### Computed density, formation energy, minimum optical phonon frequency and maximum zone-centre phonon frequency without LO shift across crystals that contain oxygen

Listed here are 11 crystals that contain oxygen with their density, formation energy, minimum optical phonon frequency and maximum zone-centre phonon frequency without LO shift, each obtained from an LDA calculation in CP2K.

```
crystal    structure  density (g/cm³)  formation energy (eV/atom)  min. optical phonon at Γ (cm⁻¹)  max. phonon at Γ, no LO shift (cm⁻¹)
B3SbO6            C2             3.91                       -2.35                              148                               1484.13
Ti2N2O        Cmc2_1             2.93                       -2.12                               85                                899.99
Al2CdSnO6      P-3m1             5.72                       -2.24                               70                                839.37
ZnSeO4        I4_1/a             5.08                       -0.97                               69                                800.23
AlGaIn2O6      P-6m2             6.35                       -2.27                               91                                739.14
ScGa2InO6      P-3m1             5.94                       -2.50                               99                                688.53
SnPbO3          Amm2             9.31                       -1.54                              -64                                649.25
In2O3           R-3c             7.34                       -1.80                              127                                605.40
Y2O3            R-3c             5.43                       -3.89                              160                                597.16
CdSn3O4         Amm2             6.75                       -1.25                               72                                530.36
Ca6GeSnO2     P4/mmm             3.74                       -1.76                               54                                384.59
```

Ranked by formation energy, ZnSeO4 stands at the top with -0.97 eV/atom and Y2O3 at the bottom with -3.89 eV/atom. Where the formation energy is higher, the minimum optical phonon frequency is usually lower. Against this trend, ZnSeO4 has a higher formation energy than SnPbO3 (-0.97 eV/atom and -1.54 eV/atom), but its minimum optical phonon frequency of 69 cm⁻¹ is higher than the -64 cm⁻¹ of SnPbO3.

Volumes from LDA are usually slightly smaller than measured ones, which makes the densities slightly too high. As a reminder for reading the phonon table: a negative entry marks an imaginary frequency, which shows that the structure is not stable in this form.